Crystals of space group R3: calculated density, formation energy and volume per atom

Calculated values of the density, formation energy and volume per atom are reported for 14 crystals of space group R3. UPET 0.3.1 was used throughout, with PET-MAD-S 1.6 as the method. No calculation is involved in the mean atomic mass, which is fixed by the formula of each compound.

```
crystal        density (g/cm³)  formation energy (eV/atom)  mean atomic mass (u)  volume per atom (Å³)
Mg3SeS2                   2.50                       -1.61                  36.0                  23.9
Al2InP3                   3.27                       -0.59                  43.6                  22.2
Si7Sn                     3.31                        0.25                  39.4                  19.8
Si6GeC5                   3.54                        0.01                  25.1                  11.8
Al2GaInS6                 3.83                       -0.95                  43.1                  18.7
Zn3SeS2                   4.55                       -0.96                  56.5                  20.6
ZnSn5Se6                  4.90                       -0.32                  94.4                  32.0
AlGa2N3                   5.22                       -1.00                  34.7                  11.1
In7As6P                   5.44                       -0.38                  91.7                  28.0
SrAl3Ge3Pb2H3             5.59                       -0.09                  67.0                  19.9
Ga2AsN3                   5.69                        0.03                  42.7                  12.5
Ru4SiGe3                  9.57                       -0.35                  81.3                  14.1
Ru4SiSn3                 10.06                       -0.11                  98.6                  16.3
Ru4SiPb3                 12.32                        0.29                 131.7                  17.8
```

The highest density in the table is found for Ru4SiPb3 (12.32 g/cm³), and the lowest for Mg3SeS2 (2.50 g/cm³). Crystals with a higher density tend to have a higher mean atomic mass as well. An exception is found for AlGa2N3 and Al2InP3. The density of AlGa2N3 is higher (5.22 g/cm³ against 3.27 g/cm³), yet its mean atomic mass is lower (34.7 u against 43.6 u). The smaller density of Al2InP3 relative to AlGa2N3 is caused by the volume per atom alone: 22.2 Å³ for Al2InP3 against 11.1 Å³ for AlGa2N3. This more than offsets the heavier atoms of Al2InP3, given that the density is obtained by dividing the mean atomic mass by the volume per atom. An additional counterexample is provided by Ga2AsN3 relative to ZnSn5Se6. The higher density is found for Ga2AsN3 (5.69 g/cm³, as opposed to 4.90 g/cm³), while the mean atomic mass of Ga2AsN3, at 42.7 u, is lower than that of ZnSn5Se6 at 94.4 u. Although the atoms of ZnSn5Se6 are heavier, ZnSn5Se6 is less dense than Ga2AsN3. This is explained by the larger volume per atom of ZnSn5Se6, 32.0 Å³ against 12.5 Å³, since the density is given by the mean atomic mass divided by the volume per atom. A steady increase of the density is observed down the group in the series Ru4SiGe3 9.57 g/cm³, Ru4SiSn3 10.06 g/cm³, Ru4SiPb3 12.32 g/cm³.